Crystals that contain indium: Young's modulus, elastic constant C44 and transverse speed of sound

Table 1 lists the Young's modulus, elastic constant C44 and transverse speed of sound of 14 crystals that contain indium, calculated at the MACE-MPA-0 level with MACE.

```
crystal                Young's modulus (GPa)  C44 (GPa)  transverse speed of sound (km/s)
LiInSn (half-Heusler)                  24.83       11.4                              1.33
BaInAuAs2 (P3m1)                       48.23       14.0                              1.63
In7Sb3P4 (R3m)                         51.06       16.2                              1.95
AlGaInSb3 (P3m1)                       57.15       18.9                              2.10
InPbO2 (P4/mmm)                        78.12       25.0                              1.86
In2Ni (I4/mcm)                         90.13       27.8                              2.03
ScInBi2O6 (R3)                         97.06       35.1                              2.20
MgHfIn2O6 (P-3m1)                     117.37       46.2                              2.52
LiInPt2 (P4/mmm)                      142.34       60.6                              2.02
ZnIn2O4 (spinel)                      150.15       68.3                              2.98
Lu2GaInO6 (P-6m2)                     176.03       84.6                              2.89
Ti3InC (Pm-3m)                        190.10       84.7                              3.59
YAl2InO6 (P-3m1)                      215.84      123.4                              4.07
Al3In2N5 (R-3m)                       327.08      121.3                              4.60
```

- Al3In2N5 shows the highest transverse speed of sound in the set, 4.60 km/s, and LiInSn the lowest, 1.33 km/s.
- There is a clear tendency for the Young's modulus to be higher in crystals whose transverse speed of sound is higher.
- Exceptions do occur. AlGaInSb3 has a higher transverse speed of sound than LiInPt2 (2.10 km/s against 2.02 km/s), yet its Young's modulus is lower (57.15 GPa against 142.34 GPa).
- For the 3 entries that contain aluminium, the mean transverse speed of sound is 3.59 km/s, against 2.27 km/s for the others.

It should be kept in mind that calculations of this kind say nothing about whether all of these crystals can be made. Several exist only on paper.